Calculated net spin moments per atom across crystals of space group P4/mmm that contain nitrogen

Here we have 8 crystals of space group P4/mmm that contain nitrogen. Their net spin moments per atom were computed with PBE, using FLEUR. The structures used here had already been relaxed with PBEsol. The mean atomic mass in the table is not a calculated result: it follows directly from the chemical formula.

```
crystal    mean atomic mass (u)  net moment per atom (μB)
GaCo2NiN                     52                      0.29
HfVN2                        64                      0.28
TiCrN2                       32                      0.60
Mn4Co4CN                     48                      1.43
VMoN2                        44                      0.09
InCo6BiN2                    71                      0.57
TaNb2VN4                     59                      0.11
HoYN2                        70                      1.01
```

For the net spin moment per atom, the extremes are Mn4Co4CN (1.43 μB) and VMoN2 (0.09 μB). There is no obvious pattern linking the net spin moment per atom to the mean atomic mass in these results. The 3 crystals that contain vanadium have a mean net spin moment per atom of 0.16 μB, and the others one of 0.78 μB.